**Computed density of states near the Fermi level and mean nearest-neighbour distance of selected sheets that contain sulfur**

The following entries cover 10 sheets that contain sulfur. Their density of states near the Fermi level and mean nearest-neighbour distance are calculated values, obtained with rVV10 in the unnamed plane-wave code.

| crystal | form | DOS within 0.2 eV of the Fermi level (states/eV per atom) | mean nearest-neighbour distance (Å) |
|---|---|---|---|
| FeS | single layer | 0.523 | 2.1849 |
| Fe2P2Se3S3 | 2 layers | 0.607 | 2.2065 |
| CoSBr | 2 layers | 0.295 | 2.3187 |
| ReMoSeS3 | 2 layers | 0.540 | 2.4384 |
| Nb2W2MoS10 | single layer | 0.388 | 2.4457 |
| NbMoS4 | 2 layers | 0.555 | 2.4531 |
| ReWTeS3 | 3 layers | 0.425 | 2.4735 |
| NbS2 | 2 layers | 0.960 | 2.5041 |
| TaTeS | 2 layers | 0.981 | 2.6134 |
| ZrHfTeS3 | 3 layers | 0.118 | 2.6256 |

No consistent connection between the mean nearest-neighbour distance and the density of states near the Fermi level can be seen among these crystals. Although the mean nearest-neighbour distance of TaTeS (2.6134 Å) is close to that of ZrHfTeS3 (2.6256 Å), the density of states near the Fermi level is 0.981 states/eV per atom for the one and 0.118 states/eV per atom for the other.